Calculated formation energies of crystals of space group R3 that contain antimony

Using CP2K with PBE, we computed formation energies for 9 crystals of space group R3 that contain antimony. The values follow. The mean atomic mass is taken from the formula rather than computed.

| crystal | mean atomic mass (u) | formation energy (eV/atom) |
|---|---|---|
| Hf6W6Bi3Sb | 182.67 | 0.3079 |
| AlIn6Sb7 | 112.02 | −0.1209 |
| AlGa6Sb7 | 92.69 | −0.1584 |
| Hf3Nb3SnSb | 131.83 | −0.1802 |
| Zr3Nb3SnSb | 99.11 | −0.2394 |
| Ti3Nb3SnSb | 82.85 | −0.2538 |
| Ga6SbAs4P | 72.56 | −0.2961 |
| CoSbO3 | 45.74 | −0.8876 |
| SrMnFeSbO6 | 41.62 | −1.7264 |

The formation energy spans from −1.7264 eV/atom for SrMnFeSbO6 to 0.3079 eV/atom for Hf6W6Bi3Sb. A higher mean atomic mass mostly goes with a higher formation energy. This does not hold for Hf3Nb3SnSb and AlIn6Sb7. Although Hf3Nb3SnSb has the higher mean atomic mass (131.83 u against 112.02 u), its formation energy of −0.1802 eV/atom is lower than the −0.1209 eV/atom of AlIn6Sb7. Down the group, the formation energy rises at each step: Ti3Nb3SnSb −0.2538 eV/atom, Zr3Nb3SnSb −0.2394 eV/atom, Hf3Nb3SnSb −0.1802 eV/atom.